Computed minimum direct gaps of crystals of space group P6_3mc

Calculations with PBE0@PBE in GPAW provided the minimum direct gaps of the 8 crystals of space group P6_3mc collected in the following table. The calculations rest on crystal structures obtained beforehand by relaxation with PBE. Of the quantities listed, the mean atomic mass alone is taken from the formula and not from the calculations.

| crystal | mean atomic mass (u) | minimum direct gap (eV) |
|---|---|---|
| MgO | 20.2 | 5.8 |
| MgSe | 51.6 | 4.1 |
| SiGe | 50.4 | 1.5 |
| MgTe | 76.0 | 3.8 |
| Mg2HgS3 | 57.6 | 2.7 |
| MgS | 28.2 | 5.1 |
| Cd2HgS3 | 86.9 | 1.9 |
| SrIn2SbP | 94.0 | 0.5 |

The largest minimum direct gap in the table belongs to MgO, with 5.8 eV. The smallest minimum direct gap is that of SrIn2SbP, with 0.5 eV. Crystals with a larger minimum direct gap generally have a lower mean atomic mass, although the relation is not strict.

One deviation concerns MgTe and SiGe. The minimum direct gap is larger for MgTe, at 3.8 eV against 1.5 eV, but the mean atomic mass of MgTe, 76.0 u, is higher than that of SiGe, 50.4 u. Descending one group of the periodic table in a single element gives the series MgO 5.8 eV, MgS 5.1 eV, MgSe 4.1 eV, MgTe 3.8 eV, along which the minimum direct gap decreases throughout. On average, the minimum direct gap is 4.3 eV for the 5 crystals that contain magnesium and 1.3 eV for the others.